We ran PBE in GPAW on 12 crystals of space group C2/m. What came out is the band gaps you see in the table. Before these runs, the structures had already been relaxed, using PBEsol. The mean atomic mass is here for reference. It's fixed by the formula, not computed.

```
crystal	mean atomic mass (u)	band gap (eV)
ZrTiO4	33.8	2.77
MgZnO2	30.4	2.14
ScAlCu2O4	32.9	2.05
In4GeO8	50.8	1.15
In2ICl	98.0	1.05
RuOs3P8	76.6	0.72
Mg3Zn2Se5	59.9	0.42
MnPd	80.7	0.00
TaFeSi2Pb2	117.9	0.00
Sr3Ir2O7	63.3	0.00
Bi	209.0	0.00
Pt5Si3Ge2	120.5	0.00
```

Mean band gap: 1.62 eV for the 5 crystals that contain oxygen, 0.31 eV for the others. Now compare the band gap with the mean atomic mass. A larger band gap mostly comes with a lower mean atomic mass. The trend isn't perfect. Compare In2ICl with Sr3Ir2O7. Band gap: 1.05 eV and 0.00 eV. Mean atomic mass: 98.0 u and 63.3 u. So In2ICl has the larger band gap, but its mean atomic mass is higher.